# Calculated minimum direct gap and mean nearest-neighbour distance for crystals of space group Pmmn

The table holds calculated minimum direct gap and mean nearest-neighbour distance. It covers 9 crystals of space group Pmmn. The calculations used PBEsol in GPAW.

| crystal | minimum direct gap (eV) | mean nearest-neighbour distance (Å) |
|---|---|---|
| YAlN2 | 0.96 | 2.124 |
| ZrHfO4 | 4.17 | 2.072 |
| K3AuGe4 | 0.81 | 2.834 |
| Cs3AgGe4 | 1.20 | 2.944 |
| Cs3AuGe4 | 0.97 | 2.949 |
| Cs3CuGe4 | 1.01 | 2.891 |
| Ta2S5 | 0.95 | 2.266 |
| ScAlN2 | 0.83 | 2.077 |
| Mg2SeS | 1.98 | 2.613 |

ZrHfO4 has the largest minimum direct gap in the table, 4.17 eV. K3AuGe4 has the smallest minimum direct gap, 0.81 eV. In this table the minimum direct gap and the mean nearest-neighbour distance show no clear relation. Compare YAlN2 and Cs3AuGe4. Minimum direct gap: 0.96 eV and 0.97 eV. Mean nearest-neighbour distance: 2.124 Å and 2.949 Å. Similar minimum direct gap, different mean nearest-neighbour distance.